Volume per atom and shear modulus of crystals that contain nitrogen

The following table gives calculated values of volume per atom and shear modulus for 19 crystals that contain nitrogen. All calculations used PET-OMat-S and were run in UPET.

| crystal | structure | volume per atom (Å³) | shear modulus (GPa) |
|---|---|---|---|
| Li4P3C2N | Amm2 | 20.77 | 6.51 |
| Ga4Sb2PN | R3m | 22.78 | 11.42 |
| MgZnC2N4 | I2_12_12_1 | 13.97 | 18.73 |
| CdGeSbN | P3m1 | 22.91 | 21.36 |
| Ca6PbBiN2 | Fm-3m | 23.84 | 41.23 |
| Ge2SnN4 | Pm | 14.03 | 55.70 |
| MgSnN2 | P-6m2 | 13.33 | 62.22 |
| Al6SbN5 | Cm | 13.02 | 65.05 |
| TiPbN2 | R-3m | 13.28 | 80.62 |
| Al2B2P3N | P3m1 | 13.59 | 81.08 |
| AlGaBN3 | P3m1 | 9.48 | 85.81 |
| Al2Ga2InN5 | R3m | 12.12 | 95.40 |
| Hf2Nb2CrN5 | I4/mmm | 10.97 | 101.87 |
| Zr2HfTi5N4 | Amm2 | 13.78 | 103.22 |
| YSc3In3N7 | I4mm | 12.68 | 108.93 |
| Sc5Al3N8 | Pm | 10.41 | 142.04 |
| Hf4Nb2C3N3 | Pm | 11.81 | 151.05 |
| Ti7C2N5 | C2/m | 9.78 | 177.29 |
| VWN2 | C2/c | 9.53 | 233.74 |

The shear modulus and the volume per atom tend to run in opposite directions: where the shear modulus is higher, the volume per atom is usually smaller. Compare Hf4Nb2C3N3 and AlGaBN3: the shear modulus is 151.05 GPa for Hf4Nb2C3N3 and 85.81 GPa for AlGaBN3, so Hf4Nb2C3N3 has the higher shear modulus. Its volume per atom, however, is larger: 11.81 Å³ against 9.48 Å³. The largest volume per atom in the table belongs to Ca6PbBiN2, with 23.84 Å³. The smallest belongs to AlGaBN3, with 9.48 Å³.